Below are 13 point defects in crystals that contain nitrogen with their maximum atomic spin moment and maximum gap near the Fermi level, as calculated in VASP with HSE03. Before these calculations, all structures were relaxed with PBEsol.

```json
[
  {"crystal": "Si3N4", "crystal structure": "P6_3/m", "defect": "Si vacancy, cell of 27 atoms", "max. spin moment of an atom (μB)": 0.8, "max. gap near the Fermi level (eV)": 4.2},
  {"crystal": "SiGeN2O", "crystal structure": "P2_1", "defect": "25% B", "max. spin moment of an atom (μB)": 0.4, "max. gap near the Fermi level (eV)": 4.0},
  {"crystal": "ScAl3N4", "crystal structure": "P3m1", "defect": "Si-doped, cell of 32 atoms", "max. spin moment of an atom (μB)": 0.1, "max. gap near the Fermi level (eV)": 3.7},
  {"crystal": "CsCSN", "crystal structure": "Pnma", "defect": "25% B", "max. spin moment of an atom (μB)": 0.4, "max. gap near the Fermi level (eV)": 3.6},
  {"crystal": "Al5GaN6", "crystal structure": "P3m1", "defect": "C-doped, cell of 48 atoms", "max. spin moment of an atom (μB)": 0.3, "max. gap near the Fermi level (eV)": 3.6},
  {"crystal": "Mg2SiGeN4", "crystal structure": "Pc", "defect": "Mg vacancy (site 1 of 2), cell of 31 atoms", "max. spin moment of an atom (μB)": 0.5, "max. gap near the Fermi level (eV)": 3.3},
  {"crystal": "GaAl3N4", "crystal structure": "P3m1", "defect": "Fe-doped, cell of 32 atoms", "max. spin moment of an atom (μB)": 4.0, "max. gap near the Fermi level (eV)": 2.9},
  {"crystal": "Si2GeN4", "crystal structure": "Pm", "defect": "C-doped, cell of 28 atoms", "max. spin moment of an atom (μB)": 0.4, "max. gap near the Fermi level (eV)": 2.6},
  {"crystal": "TiSiN2O", "crystal structure": "Cc", "defect": "25% Cl", "max. spin moment of an atom (μB)": 0.6, "max. gap near the Fermi level (eV)": 2.2},
  {"crystal": "Si5GeN8", "crystal structure": "Pm", "defect": "N vacancy (site 1 of 8), cell of 27 atoms", "max. spin moment of an atom (μB)": 0.2, "max. gap near the Fermi level (eV)": 1.8},
  {"crystal": "Si3Ge3N8", "crystal structure": "P-6", "defect": "C-doped, cell of 28 atoms", "max. spin moment of an atom (μB)": 0.4, "max. gap near the Fermi level (eV)": 1.6},
  {"crystal": "SiGe5N8", "crystal structure": "Pm", "defect": "Ge vacancy (site 4 of 5), cell of 27 atoms", "max. spin moment of an atom (μB)": 0.6, "max. gap near the Fermi level (eV)": 1.4},
  {"crystal": "Y2AlN3", "crystal structure": "R3", "defect": "N vacancy (next to 1 Al and 3 Y), cell of 23 atoms", "max. spin moment of an atom (μB)": 0.2, "max. gap near the Fermi level (eV)": 1.0}
]
```

In terms of maximum gap near the Fermi level, the N vacancy in Y2AlN3 sits at the low end with 1.0 eV and the Si vacancy in Si3N4 at the high end with 4.2 eV. We see no clear connection between the maximum gap near the Fermi level and the maximum atomic spin moment here.